### Calculated volume per atom and density for crystals of two elements

This entry covers 6 crystals of two elements. Their volume per atom and density come from PET-OMAD-S calculations run in UPET 0.3.1. Keep in mind that the mean atomic mass comes straight from the formula, not from the calculations.

| crystal | structure | mean atomic mass (u) | volume per atom (Å³) | density (g/cm³) |
|---|---|---|---|---|
| Na2Se | Pn-3m | 42 | 40.4 | 1.711 |
| GaAs | zinc blende | 72 | 22.7 | 5.287 |
| KBa | CsCl type | 88 | 65.9 | 2.224 |
| Mo3Sn | Pm-3n | 102 | 16.2 | 10.415 |
| ZnHg | WC type | 133 | 18.8 | 11.733 |
| RuPb2 | P4/mmm | 172 | 23.6 | 12.094 |

As a rule, the density and the mean atomic mass go up together here, though not in every case. It does not hold for GaAs and KBa. Here the crystal with the higher density, GaAs (5.287 g/cm³ against 2.224 g/cm³), is also the one whose mean atomic mass is lower (72 u against 88 u). KBa is the less dense of the two even though its atoms are heavier. The reason is that they take up more room: 65.9 Å³ per atom against 22.7 Å³ for GaAs. Since density is mean atomic mass over volume per atom, the extra volume more than offsets the extra mass. RuPb2 has the highest density in the table, at 12.094 g/cm³, and Na2Se the lowest, at 1.711 g/cm³.